# Point defects in crystals that contain silicon: calculated distance to the site's neighbours and maximum gap near the Fermi level

The table below lists the distance to the site's neighbours and maximum gap near the Fermi level of 6 point defects in crystals that contain silicon, all calculated with r2SCAN in the unnamed plane-wave code.

```
crystal     crystal structure                      defect  mean distance to neighbours (Å)  max. gap near the Fermi level (eV)
Cu2HgSiTe4              I-42m  Ag-doped, cell of 32 atoms                             2.74                                 0.3
CdSiP2                  I-42d  Sb-doped, cell of 32 atoms                             2.57                                 1.2
ZnAg2SiO4                  Pc  In-doped, cell of 32 atoms                             2.06                                 0.8
SiN2                     Pa-3   W-doped, cell of 48 atoms                             2.04                                 2.2
Si3N4                  P6_3/m                    8.33% Nb                             1.97                                 2.2
ZrSiO4                 I4_1/a   B-doped, cell of 60 atoms                             1.50                                 4.4
```

There is a general tendency for the maximum gap near the Fermi level to be smaller in crystals whose distance to the site's neighbours is larger, even if not every pair follows it. One exception is Sb-doped CdSiP2 compared with In-doped ZnAg2SiO4. Its distance to the site's neighbours of 2.57 Å exceeds the 2.06 Å of In-doped ZnAg2SiO4, while its maximum gap near the Fermi level of 1.2 eV is larger than the 0.8 eV of In-doped ZnAg2SiO4. The maximum gap near the Fermi level ranges from 0.3 eV for Ag-doped Cu2HgSiTe4 up to 4.4 eV for B-doped ZrSiO4.